## Summary of computed minimum direct gap, ionisation energy and electron affinity for films that contain oxygen

The table lists the minimum direct gap, ionisation energy and electron affinity of 9 films that contain oxygen, calculated with RPBE in VASP. The geometries used here were taken from earlier relaxations with PBEsol.

```
crystal         crystal structure    film  minimum direct gap (eV)  ionisation energy (eV)  electron affinity (eV)
Mg3ZnO4(010)                 C2/m   7.5 Å                     1.39                   4.389                   2.999
Sc2TaNbO8(001)               Immm   3.4 Å                     2.31                   6.238                   4.099
ZrHfO4(110)                I4_1/a   5.4 Å                     2.90                   5.077                   2.177
MgO(10-10)               P6_3/mmc  15.1 Å                     3.15                   5.047                   1.895
TaAlO4(010)                  C2/c  10.0 Å                     3.31                   6.793                   3.541
NbGaO4(100)                  C2/m   6.0 Å                     3.71                   7.372                   3.722
YScO3(100)                   C2/m  17.5 Å                     3.85                   5.766                   1.912
SiO2(0001)                 P3_221   9.1 Å                     3.91                   8.254                   4.398
YTaO4(010)                 P2_1/c   4.9 Å                     4.46                   7.479                   3.023
```

A tendency was seen for the minimum direct gap to be larger in crystals with a higher ionisation energy. An exception was Sc2TaNbO8(001), whose ionisation energy of 6.238 eV exceeded the 5.047 eV of MgO(10-10), while its minimum direct gap of 2.31 eV was smaller than the 3.15 eV of MgO(10-10). The minimum direct gap ranged from 1.39 eV for Mg3ZnO4(010) to 4.46 eV for YTaO4(010).